Below are calculated density of states near the Fermi level and net spin moment per atom for 10 films with (110) faces that contain rhodium. Method: PBEsol, program: VASP 6.6.1.

| crystal | crystal structure | film | DOS within 0.2 eV of the Fermi level (states/eV per atom) | net moment per atom (μB) |
|---|---|---|---|---|
| Ti3Mn3Rh3SiGe2(110) | – | 13 Å, Si at the surface | 0.498 | 0.20 |
| Ti3Mn3Rh3Ge2Pb(110) | – | 13 Å, Pb at the surface | 0.601 | 0.20 |
| In2Fe3Rh5(110) | – | 10 Å, In at the surface | 0.727 | 1.29 |
| Fe2CoRh(110) | Heusler | 4.1 Å | 0.751 | 2.17 |
| MnRh2Ge(110) | Heusler | 6.4 Å | 0.763 | 1.04 |
| FeRh(110) | – | 10 Å, Fe at the surface | 0.913 | 2.09 |
| Ti5Al3Rh2(110) | – | 10 Å, Rh at the surface | 1.030 | 0.26 |
| FeRh2(110) | – | 8 Å, Fe at the surface | 1.293 | 1.20 |
| FePdRh2(110) | – | 8 Å, Fe at the surface | 1.371 | 1.09 |
| Co2Rh2Ru(110) | I4/mmm | 5.6 Å | 1.536 | 0.72 |

Of all the crystals here, Ti3Mn3Rh3SiGe2(110) has the lowest density of states near the Fermi level, 0.498 states/eV per atom, and Co2Rh2Ru(110) the highest, 1.536 states/eV per atom. I don't see any clear relation between net spin moment per atom and density of states near the Fermi level in this table. Averaged over the 3 crystals that contain germanium, the density of states near the Fermi level is 0.621 states/eV per atom. For the rest it is 1.089 states/eV per atom.